# Band gaps of crystals that contain potassium

For 14 crystals that contain potassium, the band gaps were calculated with LAK using VASP, and the results are collected in the table. All structures used here had first been relaxed with PBE. The mean atomic mass was derived from the formula of each crystal rather than calculated.

| crystal | structure | band gap (eV) | mean atomic mass (u) |
|---|---|---|---|
| KSbSO2 | P4mm | 0.00 | 45 |
| KLiBr3 | R-3c | 0.00 | 57 |
| KCuMoN2 | P-4m2 | 0.00 | 45 |
| KLaPt2Sb2 | Pmm2 | 0.00 | 135 |
| KLaBi | I4/mmm | 0.00 | 129 |
| KCuTeN2 | P-4m2 | 0.00 | 52 |
| KZrCuS3 | Cmcm | 0.93 | 48 |
| KIn2AgSe4 | I-4 | 1.13 | 87 |
| KScSn2O6 | Amm2 | 1.85 | 42 |
| KNbSO2 | P4mm | 2.17 | 39 |
| K2TaAgS4 | Fddd | 2.87 | 62 |
| KNaNb2O6 | R3 | 3.00 | 34 |
| KSrCO3F | P-6m2 | 4.22 | 29 |
| KScO2 | R-3m | 4.28 | 29 |

Across the table, the band gap was generally smaller for crystals whose mean atomic mass was higher. KIn2AgSe4 did not follow this tendency. Its mean atomic mass was higher than that of KSbSO2 (87 u against 45 u), yet its band gap was larger, at 1.13 eV against 0.00 eV. Likewise, KCuMoN2 had a band gap of 0.00 eV while K2TaAgS4 had one of 2.87 eV, which was larger, even though K2TaAgS4 had the higher mean atomic mass (62 u against 45 u). Splitting the table gave a mean band gap of 2.59 eV for the 6 crystals that contain oxygen and of 0.62 eV for the rest.

We did not determine whether every crystal in the list can be made. Some of them exist only on paper, and calculations of this kind do not decide the question.